### Calculated ionisation energy and minimum direct gap of sheets that contain tellurium

The following table holds calculated ionisation energy and minimum direct gap for 9 sheets that contain tellurium. The calculations used r2SCAN and were run in VASP 6.6.1. Before these calculations, the structures were relaxed with r2SCAN+rVV10.

| crystal | form | ionisation energy (eV) | minimum direct gap (eV) |
|---|---|---|---|
| GeBi2Te4 | 2 layers | 5.1 | 0.967 |
| SnSb2Te4 | single layer | 4.9 | 0.793 |
| PbSb2Te4 | single layer | 5.2 | 1.216 |
| GeSnSb4Te8 | 2 layers | 4.7 | 0.566 |
| MoTe4Br | single layer | 5.3 | 1.339 |
| Sb4Te3Se3 | single layer | 5.1 | 0.669 |
| SnTe | 2 layers | 4.1 | 0.634 |
| WTe2 | 2 layers | 4.8 | 1.115 |
| WMoTe4 | 3 layers | 4.9 | 1.144 |

The largest minimum direct gap in the table belongs to MoTe4Br, the smallest minimum direct gap to GeSnSb4Te8. As a tendency, the minimum direct gap is larger in those crystals whose ionisation energy is higher. The tendency does not hold for Sb4Te3Se3 and WTe2. Although Sb4Te3Se3 has a higher ionisation energy (5.1 eV, compared with 4.8 eV), its minimum direct gap is smaller: 0.669 eV against 1.115 eV. The comparison of GeBi2Te4 with WMoTe4 gives one more exception. The ionisation energy is higher for GeBi2Te4 (5.1 eV) than for WMoTe4 (4.9 eV), whereas GeBi2Te4's minimum direct gap of 0.967 eV is smaller than the 1.144 eV found for WMoTe4. Among the crystals, 3 contain tin. Their minimum direct gaps average 0.664 eV, those of the others 1.075 eV.